Computed formation energy and band gap for crystals of space group R3m

For 10 crystals of space group R3m, the table gives the formation energy and band gap as calculated with RPBE in SIESTA 5.4.2.

\begin{tabular}{lrr}
\hline
crystal & formation energy (eV/atom) & band gap (eV) \\
\hline
Mg2Zn3Cd2O7 & -1.65 & 0.31 \\
Mg2Zn3Cd2Se7 & -0.84 & 1.08 \\
Hg5TeSe2S2 & -0.29 & 0.00 \\
Al2PN & -0.65 & 0.00 \\
Si9GeSn6 & 0.16 & 0.00 \\
InB6Sb7 & 0.37 & 0.00 \\
K2TaNbO6 & -2.53 & 2.40 \\
MgHgTeSe & -0.66 & 0.18 \\
TiTaC & -0.63 & 0.00 \\
Ni3IrSn4 & -0.02 & 0.00 \\
\hline
\end{tabular}

- In the table, the highest formation energy belongs to InB6Sb7 (0.37 eV/atom) and the lowest formation energy to K2TaNbO6 (-2.53 eV/atom).
- Where the formation energy is higher, the band gap is mostly smaller.
- The tendency does not hold for Mg2Zn3Cd2Se7 and Mg2Zn3Cd2O7: the formation energy of Mg2Zn3Cd2Se7 is higher (-0.84 eV/atom against -1.65 eV/atom), but its band gap, 1.08 eV, is larger than that of Mg2Zn3Cd2O7, 0.31 eV.